The table below lists the density and mean nearest-neighbour distance of 13 crystals of space group R-3, calculated with SevenNet-0 in SevenNet 0.13.0. Unlike the other columns, the mean atomic mass was not calculated. It is fixed by the formula of each crystal.

| crystal | density (g/cm³) | mean atomic mass (u) | mean nearest-neighbour distance (Å) |
|---|---|---|---|
| ZrCuO3 | 5.70 | 41 | 2.058 |
| Li8HfO6 | 4.02 | 22 | 1.958 |
| NaAsF6 | 2.96 | 26 | 1.844 |
| Li8TiO6 | 2.58 | 13 | 1.948 |
| CoSnO3 | 6.35 | 45 | 2.064 |
| YCu3Se3 | 6.12 | 74 | 2.491 |
| Li3CuF6 | 3.10 | 20 | 1.942 |
| VInB2O6 | 4.64 | 28 | 1.537 |
| LiTaO3 | 6.79 | 47 | 1.973 |
| Li8ZrO6 | 2.91 | 16 | 1.960 |
| LaYAl2O6 | 5.82 | 38 | 2.005 |
| MgSnB2O6 | 4.34 | 26 | 1.534 |
| Ba2CdB6O12 | 3.96 | 31 | 1.544 |

At the top of the range for density is LiTaO3, with 6.79 g/cm³. At the bottom is Li8TiO6, with 2.58 g/cm³. Crystals with a higher density tend to have a higher mean atomic mass as well, although the trend is not perfect. The trend does not hold everywhere. Compare MgSnB2O6 and Ba2CdB6O12, with a density of 4.34 g/cm³ and 3.96 g/cm³ respectively. Although MgSnB2O6 has the higher density, its mean atomic mass of 26 u is lower than the 31 u found for Ba2CdB6O12. Why is Ba2CdB6O12 less dense than MgSnB2O6 despite its heavier atoms? Its atoms occupy more room, 12.85 Å³ per atom compared with 9.96 Å³, and density is the mean atomic mass divided by the volume per atom. The series Li8TiO6 2.58 g/cm³, Li8ZrO6 2.91 g/cm³, Li8HfO6 4.02 g/cm³ differs in one element only, taken successively down its group. Along it, the density rises each time.